Each row of the table is one of 8 crystals that contain cobalt. The columns give the Drude plasma energy and formation energy. These are results of PBE calculations in VASP.

```
crystal    structure  Drude plasma energy (eV)  formation energy (eV/atom)
TaAlCoRu        P4mm                     3.543                       -0.49
Fe2CoNi         P4mm                     5.747                        0.02
CoCuAgIr        P3m1                     5.818                        0.18
AlCoNiCu       F-43m                     5.334                       -0.18
CoTc3           Imm2                     5.932                        0.03
Al3CoNiRu       P4mm                     3.965                       -0.65
Co2Pd         I4/mmm                     6.207                        0.04
HfCo2Si2      I4/mmm                     4.378                       -0.76
```

The Drude plasma energy ranges from 3.543 eV for TaAlCoRu to 6.207 eV for Co2Pd. Crystals with a higher Drude plasma energy mostly have a higher formation energy as well. Compare HfCo2Si2 with TaAlCoRu. HfCo2Si2 has a Drude plasma energy of 4.378 eV, TaAlCoRu one of 3.543 eV. Still, HfCo2Si2 has a lower formation energy, with -0.76 eV/atom against -0.49 eV/atom.